Point defects in crystals that contain cobalt and their calculated density of states near the Fermi level and maximum atomic spin moment

The table below lists the density of states near the Fermi level and maximum atomic spin moment of 12 point defects in crystals that contain cobalt, as calculated with PBE in SIESTA. A prior relaxation with PBEsol provided the crystal structures on which these calculations are based.

```
crystal    crystal structure                                                                             defect  DOS within 0.4 eV of the Fermi level (states/eV per atom)  max. spin moment of an atom (μB)
Al3CoNiIr               P4mm                                                       Ni vacancy, cell of 23 atoms                                                      0.377                             0.434
Al4CoNi3              P4/mmm                                  16.7% Pt, +1.5% biaxial strain in the (001) plane                                                      0.537                             0.337
Fe5Co4Pt              P4/mmm                                                                           12.5% Ni                                                      0.761                             2.916
Fe2CoNi               P4/mmm                                                                             25% Au                                                      0.879                             2.591
CoCuPt2                 Pmmm                                                                             25% Pd                                                      0.932                             1.968
Fe2Co3Pt3              P-4m2                                                                             25% Cu                                                      0.956                             2.936
CoNiPt                  P3m1                                                                           11.1% Cu                                                      1.139                             1.823
Co3Ir                  P-6m2                                                                             25% Mn                                                      1.160                             2.526
Co2Pt3Ir               P-3m1                                                                           8.33% Pd                                                      1.206                             1.876
Co2NiIr                 P3m1                                                                             25% Fe                                                      1.236                             2.514
TaCo2                   R-3m  Co vacancy (site 2 of 2), +1% biaxial strain in the (111) plane, cell of 23 atoms                                                      1.427                             0.016
HfCo4Mo                F-43m                                                Co-on-Mo antisite, cell of 24 atoms                                                      1.524                             1.534
```

Within this set of crystals, the maximum atomic spin moment does not depend on the density of states near the Fermi level in any evident manner. Of the crystals in the table, the Co-on-Mo antisite in HfCo4Mo has the highest density of states near the Fermi level, at 1.524 states/eV per atom, and the Ni vacancy in Al3CoNiIr the lowest density of states near the Fermi level, at 0.377 states/eV per atom. For the 5 entries that contain nickel, the density of states near the Fermi level averages 0.834 states/eV per atom, compared with 1.138 states/eV per atom for all other entries.